For 13 crystals that contain chlorine, the effective electron mass, band gap and refractive index were calculated with r2SCAN using the unnamed plane-wave code, and the results are collected in the table. The column for mean atomic mass was filled in from the formulas, not from the calculations.

```
crystal      structure  electron mass (mₑ)  mean atomic mass (u)  band gap (eV)  long-wavelength refractive index
K2BrClO6           R3m               0.936                  29.0            4.8                              1.59
Ca4Cl5F3            Pm               1.054                  32.9            5.5                              1.69
CsKAgSbCl6       F-43m               0.365                  61.4            1.6                              2.01
KAg2Cl3           Immm               0.353                  60.2            2.2                              1.88
Ca2Cl3F         Pmn2_1               0.944                  34.3            5.3                              1.71
Ag5PS4Cl2         Amm2               0.255                  64.1            1.8                              2.39
Au2BrCl         I4_1md               0.378                 127.3            2.3                              2.19
LiAgCl2         Pmn2_1               0.444                  46.4            2.9                              1.72
CsSnCl3           Pnma               0.861                  71.6            3.5                              1.84
Cs2PtCl5F         I4mm               1.068                  73.0            2.3                              1.69
Cs2PtCl6         Fm-3m               0.918                  74.8            2.3                              1.73
Cs2Sn2Br5Cl     Pmc2_1               0.652                  93.8            2.8                              1.93
CsRbPb2Cl6      Pmn2_1               0.852                  84.5            3.7                              1.80
```

A higher refractive index tended to go with a smaller band gap in this set. CsRbPb2Cl6 did not follow this tendency. Its refractive index was higher than that of Cs2PtCl5F (1.80 against 1.69), yet its band gap was larger, at 3.7 eV against 2.3 eV.

The largest band gap in the table was found for Ca4Cl5F3 (5.5 eV), the smallest band gap for CsKAgSbCl6 (1.6 eV). A mean band gap of 4.4 eV was found for the 3 crystals that contain fluorine, and one of 2.8 eV for all others. With a refractive index of 1.69 for Ca4Cl5F3 and 1.72 for LiAgCl2, the two crystals were close in refractive index, yet their band gap came out clearly apart, at 5.5 eV and 2.9 eV.